Below are the degree of spin polarisation near the Fermi level and net spin moment per atom of 6 crystals of space group R32 that contain oxygen. These were computed, not measured. We used revTPSS as run in VASP. The geometries came from an earlier relaxation with PBEsol. We did not calculate the mean atomic mass. We read it off the chemical formula.

\begin{tabular}{lrrr}
\hline
crystal & degree of spin polarisation (\%) & mean atomic mass (u) & net moment per atom (μB) \\
\hline
LaFe2PbO6 & 49.2 & 55.4 & 0.656 \\
SrLaFe2O6 & 49.4 & 43.4 & 0.648 \\
BaHfFe2O6 & 51.4 & 52.4 & 0.626 \\
HfFe2PbO6 & 72.0 & 59.3 & 0.605 \\
CaHfFe2O6 & 70.5 & 42.6 & 0.585 \\
LaRu2BiO6 & 84.9 & 64.6 & 0.203 \\
\hline
\end{tabular}

A higher degree of spin polarisation near the Fermi level generally went with a smaller net spin moment per atom. This was a tendency, not a strict rule. HfFe2PbO6 went against this. Its degree of spin polarisation near the Fermi level was higher than that of CaHfFe2O6 (72.0 % against 70.5 %). Yet its net spin moment per atom was larger: 0.605 μB against 0.585 μB. The net spin moment per atom ranged from 0.203 μB for LaRu2BiO6 to 0.656 μB for LaFe2PbO6. These calculations did not show whether every crystal here can be made. Some exist only on paper.